## A table of crystals that contain cobalt with Young's modulus and density

We ran PET-OMat-S in UPET on 7 crystals that contain cobalt. What came out is the Young's modulus and density you see in the table.

| crystal | Young's modulus (GPa) | density (g/cm³) |
|---|---|---|
| CoNiPt6Si4Ge4 (Cm) | 149.86 | 11.532 |
| NbCoRu (Imma) | 216.74 | 9.855 |
| CoNi2Cu2Rh (Pmm2) | 190.62 | 9.547 |
| CoCuAg2 (P-6m2) | 98.63 | 9.536 |
| VCo4Mo3Si4 (P-43m) | 214.26 | 6.808 |
| CoCu2PbSe4 (I-42m) | 34.74 | 6.227 |
| TiV3Co4Si4 (Pm) | 260.67 | 6.177 |

What about the Young's modulus and the density? In this table I don't see a clear link between them. Here's a pair worth a look. Young's modulus: 216.74 GPa for NbCoRu, 214.26 GPa for VCo4Mo3Si4. Close. Density: 9.855 g/cm³ and 6.808 g/cm³. Not close. Mean Young's modulus: 108.00 GPa for the 3 crystals that contain copper, 210.38 GPa for the others.